### The estimated Vickers hardness, longitudinal speed of sound and lattice parameter a of crystals of space group Pmn2_1 that contain antimony

None of the numbers in this table were measured. They are the estimated Vickers hardness, longitudinal speed of sound and lattice parameter a of 6 crystals of space group Pmn2_1 that contain antimony, computed with PET-OMat-S in UPET 0.3.1. One column is different in kind: the mean atomic mass is simply worked out from the formula of each crystal.

| crystal | estimated Vickers hardness (GPa) | longitudinal speed of sound (km/s) | mean atomic mass (u) | a (Å) |
|---|---|---|---|---|
| Al2SbAs | 5 | 5.1 | 62.7 | 4.227 |
| Ga2SbAs | 5 | 4.3 | 84.0 | 4.236 |
| GaAlSb2 | 4 | 4.2 | 85.1 | 4.395 |
| Ga2In4Sb3As3 | 4 | 3.8 | 99.1 | 4.431 |
| GaIn2Sb2As | 3 | 3.7 | 103.0 | 4.491 |
| In2SbAs | 3 | 3.7 | 106.6 | 4.540 |

Consider Al2SbAs 5.1 km/s, Ga2SbAs 4.3 km/s, In2SbAs 3.7 km/s. As one element is replaced by the next heavier member of its group, the longitudinal speed of sound decreases each time. On the whole, the lattice parameter a and the longitudinal speed of sound move in opposite directions: where the lattice parameter a is larger, the longitudinal speed of sound is usually lower. If we separate the 3 crystals that contain indium from the rest, the mean longitudinal speed of sound comes to 3.7 km/s for that group and 4.5 km/s for the others.